The table below lists the outward shift of the neighbours and maximum shift of a host atom of 10 point defects in crystals that contain aluminium, all calculated with PBEsol in GPAW 26.7.0.

| crystal | crystal structure | defect | mean outward shift of neighbours (Å) | max. shift of a host atom (Å) |
|---|---|---|---|---|
| Al2TeC | R3m | C vacancy, cell of 27 atoms | 0.125 | 0.71 |
| Al2GaInSe6 | Pm | Se vacancy (site 5 of 6), cell of 29 atoms | 0.002 | 0.78 |
| AlGaTe2 | – | Al-on-Ga antisite, sheet, cell of 36 atoms | 0.021 | 0.04 |
| Y2AlSi2 | Immm | Al vacancy, +1.5% biaxial strain in the (001) plane, cell of 34 atoms | −0.027 | 0.05 |
| Al11Ga | Amm2 | Al vacancy (site 7 of 8), cell of 35 atoms | −0.039 | 0.05 |
| AlP | wurtzite | Al-on-P antisite, cell of 36 atoms | 0.164 | 0.20 |
| AlIr | CsCl type | Al vacancy, cell of 31 atoms | 0.009 | 0.06 |
| AlInAs2 | R3m | Al vacancy (site 1 of 2), cell of 31 atoms | −0.258 | 0.77 |
| AlGa2As3 | Cmc2_1 | Ga vacancy (site 1 of 2), cell of 23 atoms | −0.209 | 0.25 |
| AlAs | I-4m2 | As vacancy, −1% biaxial strain in the (001) plane, cell of 31 atoms | −0.318 | 0.42 |

Looking at maximum shift of a host atom alone, the Se vacancy in Al2GaInSe6 leads with 0.78 Å, and the Al-on-Ga antisite in AlGaTe2 trails with 0.04 Å. In this table, outward shift of the neighbours and maximum shift of a host atom show no clear relation to each other.